## Density, minimum direct gap and mean nearest-neighbour distance across crystals that contain tungsten

For 11 crystals that contain tungsten, density, minimum direct gap and mean nearest-neighbour distance were calculated with rev-vdW-DF2 in VASP and are tabulated below.

| crystal | structure | density (g/cm³) | minimum direct gap (eV) | mean nearest-neighbour distance (Å) |
|---|---|---|---|---|
| WSeS | P6_3mc | 8.496 | 1.68 | 2.4620 |
| W3MoS8 | Pmm2 | 6.969 | 1.45 | 2.4136 |
| W3MoSe3S5 | Pm | 7.600 | 1.31 | 2.4447 |
| WMoSe4 | C2/m | 8.018 | 1.23 | 2.5416 |
| W3MoSe3S5 | P3m1 | 7.647 | 1.18 | 2.4591 |
| WMoSe4 | Pmma | 8.017 | 1.11 | 2.5416 |
| ZrWO5 | Pmc2_1 | 5.107 | 1.10 | 1.8675 |
| WMoTe2Se2 | Cm | 8.316 | 0.97 | 2.6053 |
| W3MoTe8 | Pmm2 | 9.073 | 0.82 | 2.7348 |
| WMoTe3S | Imm2 | 8.138 | 0.41 | 2.6255 |
| WTeSe | P3m1 | 9.399 | 0.39 | 2.6235 |

The mean nearest-neighbour distance ranges from 1.8675 Å for ZrWO5 to 2.7348 Å for W3MoTe8. Mean nearest-neighbour distance and density tend to increase together across the table. An exception is WMoTe3S: its mean nearest-neighbour distance is larger than that of WSeS (2.6255 Å against 2.4620 Å), yet its density is lower (8.138 g/cm³ against 8.496 g/cm³).